The lattice parameter a and bulk modulus of crystals with the fcc structure, calculated

The table gives lattice parameter a and bulk modulus for 9 crystals with the fcc structure, calculated with rVV10 in VASP.

```
crystal  a (Å)  bulk modulus (GPa)
Li       4.281                14.6
Au       4.211               131.1
Ag       4.172                93.1
Al       4.030                79.0
Pd       3.980               161.7
Re       3.951               350.2
Tc       3.904               285.4
Cu       3.652               136.8
Ni       3.538               190.8
```

The lattice parameter a ranges from 3.538 Å for Ni to 4.281 Å for Li. On the whole, the bulk modulus is lower where the lattice parameter a is larger. Au and Al are an exception. The lattice parameter a of Au, 4.211 Å, exceeds that of Al, 4.030 Å, yet the bulk modulus of Au is higher: 131.1 GPa against 79.0 GPa. A further exception is Re against Cu. Its lattice parameter a is larger, 3.951 Å to 3.652 Å, but its bulk modulus, 350.2 GPa, is higher than the 136.8 GPa of Cu. Pd and Re have nearly the same lattice parameter a (3.980 Å and 3.951 Å) but clearly different bulk modulus: 161.7 GPa against 350.2 GPa.